We start from 6 crystals of space group I4/mcm. For each of them the table gives the lattice parameter a, basal-plane phonon-limited resistivity at 300 K and formation energy, calculated at the r2SCAN level with the unnamed plane-wave code.

| crystal | a (Å) | basal-plane phonon-limited resistivity at 300 K (μΩ cm) | formation energy (eV/atom) |
|---|---|---|---|
| Al2Cu | 6.02 | 6 | -0.1641 |
| Al5Ni | 6.17 | 19 | -0.2513 |
| Al5Pd | 6.36 | 26 | -0.3110 |
| Hf2Si | 6.55 | 35 | -0.7894 |
| Al5Ru | 6.39 | 52 | -0.3509 |
| Al5Ir | 6.42 | 54 | -0.4968 |

The basal-plane phonon-limited resistivity at 300 K ranges from 6 μΩ cm for Al2Cu to 54 μΩ cm for Al5Ir. Compare the formation energy with the basal-plane phonon-limited resistivity at 300 K: where the first is higher, the second is usually lower. A counterexample is found in Al5Ru and Hf2Si: -0.3509 eV/atom against -0.7894 eV/atom in formation energy, so Al5Ru has the higher formation energy, but 52 μΩ cm against 35 μΩ cm in basal-plane phonon-limited resistivity at 300 K, so its basal-plane phonon-limited resistivity at 300 K is higher.